Crystals that contain arsenic, Poisson's ratio and shear modulus

The 12 crystals that contain arsenic in the table are listed with their Poisson's ratio and shear modulus. These were obtained from calculations with PET-OMat-S+D3(BJ) in UPET 0.3.1.

```
crystal      structure  Poisson's ratio  shear modulus (GPa)
Al3AsP2           Imm2             0.28                43.86
GaAlAs2          P-4m2             0.26                39.89
AlGaIn3AsP4         Cm             0.28                35.19
Al4AsP3          P-43m             0.27                45.05
AlInAsP           P3m1             0.30                31.89
BaCa2AsP          P4mm             0.37                 8.14
Al2InAs2P        I-4m2             0.29                34.56
AlGaInSb2As         Pm             0.28                26.19
In2CuAsTe2       I-4m2             0.32                19.83
Co4Sb3AsS4          R3             0.24                86.94
CrAsO4            Cmcm             0.25                64.54
GaAl3As4         P-43m             0.27                39.65
```

- A higher shear modulus generally goes with a lower Poisson's ratio.
- Al3AsP2 and GaAl3As4 run against this tendency. Al3AsP2 has the higher shear modulus, 43.86 GPa against 39.65 GPa, but its Poisson's ratio, 0.28, is higher than the 0.27 of GaAl3As4.
- Likewise, Al2InAs2P has a higher shear modulus than AlGaInSb2As (34.56 GPa vs. 26.19 GPa) and nevertheless a higher Poisson's ratio (0.29 vs. 0.28).
- In the table, BaCa2AsP has the highest Poisson's ratio, at 0.37, and Co4Sb3AsS4 has the lowest Poisson's ratio, at 0.24.